The minimum optical phonon frequency and density of crystals that contain barium

For 7 crystals that contain barium, the minimum optical phonon frequency and density were calculated with r2SCAN using VASP, and the results are collected in the following table.

```
crystal,structure,min. optical phonon at Γ (cm⁻¹),density (g/cm³)
Ba2AuAs,Heusler,56.9,7.15
BaPb2P2,P-3m1,40.9,6.45
BaLaAlO4,I4mm,106.2,6.42
BaSnN3,cubic perovskite,127.3,6.40
BaO,P6_3/mmc,76.4,5.12
BaCO3,R3m,154.4,4.32
BaSi2,CdI2 type,138.6,4.20
```

The minimum optical phonon frequency and the density broadly move in opposite directions. Where the minimum optical phonon frequency is higher, the density is usually lower. The trend does not hold for every pair. For Ba2AuAs the minimum optical phonon frequency is 56.9 cm⁻¹, higher than the 40.9 cm⁻¹ of BaPb2P2, but the density of Ba2AuAs is 7.15 g/cm³, which is higher than the 6.45 g/cm³ found for BaPb2P2. At 7.15 g/cm³, the density of Ba2AuAs is highest among these crystals, and at 4.20 g/cm³, that of BaSi2 is lowest.